### Computed mean nearest-neighbour distance and work function for a set of films that contain germanium

The table contains 9 films that contain germanium. For each crystal it shows the mean nearest-neighbour distance and work function, calculated with PBEsol in Quantum ESPRESSO.

```
crystal          crystal structure    film  mean nearest-neighbour distance (Å)  work function (eV)
NiPtGe2(010)                Pmc2_1  17.9 Å                                 2.39                 4.8
Pt2SiGe(010)                Pmc2_1  12.0 Å                                 2.40                 4.7
RuGe(001)                    P2_13   7.2 Å                                 2.46                 4.7
Ni2SiGe(010)                Pmc2_1   5.6 Å                                 2.26                 4.5
CrAl2FeGe2(001)              P-4m2  17.2 Å                                 2.51                 4.5
MnGe(001)                    P2_13   9.4 Å                                 2.41                 4.4
HfTiSi2Ge2(100)                 C2   4.3 Å                                 2.54                 4.3
TiGe2(001)                    Fddd  10.9 Å                                 2.61                 4.1
HfTiGe2(010)                  Amm2   7.6 Å                                 2.66                 3.9
```

Among these crystals, the mean nearest-neighbour distance ranges from 2.26 Å for Ni2SiGe(010) to 2.66 Å for HfTiGe2(010). The table shows a tendency for the mean nearest-neighbour distance to decrease as the work function increases. Some crystals do not fit this tendency. Pt2SiGe(010) and Ni2SiGe(010) do not follow this tendency. Pt2SiGe(010) has the larger work function (4.7 eV against 4.5 eV), but its mean nearest-neighbour distance is larger (2.40 Å against 2.26 Å).